The effective hole mass, band gap and effective electron mass of crystals that contain potassium

I ran PBEsol calculations in Quantum ESPRESSO for 9 crystals that contain potassium, and the table below gives the effective hole mass, band gap and effective electron mass that came out of them. Before these calculations, the structures were relaxed with PBE.

```
crystal             hole mass (mₑ)  band gap (eV)  electron mass (mₑ)
K2CuAs (Cmcm)                1.587          0.957                0.27
K6IBrO2 (P4/mmm)             1.242          0.904                0.33
KScTi2O6 (Amm2)              1.695          2.494                5.29
KIO3 (R3m)                   0.659          2.511                0.46
KClO3 (R3m)                  3.256          5.160                1.40
KPH2 (P2_1/m)                0.686          1.966                0.36
KBrO3 (R3m)                  1.888          3.838                0.85
K4Ag2SbAs (Amm2)             1.418          1.073                0.27
CsKAgSbCl6 (F-43m)           0.414          1.245                0.35
```

The band gap follows the effective electron mass fairly well, in the sense that crystals whose effective electron mass is larger mostly have a larger band gap too. Not every pair fits, though. KScTi2O6 has an effective electron mass of 5.29 mₑ and KBrO3 one of 0.85 mₑ, so KScTi2O6 is the one with the larger effective electron mass, and still its band gap of 2.494 eV is smaller than the 3.838 eV of KBrO3. Of all the crystals in the table, KClO3 has the largest band gap, at 5.160 eV, while K6IBrO2 has the smallest, at 0.904 eV.

Band gaps calculated with PBEsol are usually smaller than the measured ones. It is worth remembering that some of these crystals exist only on paper, and calculations of this kind don't show whether all of them can be made.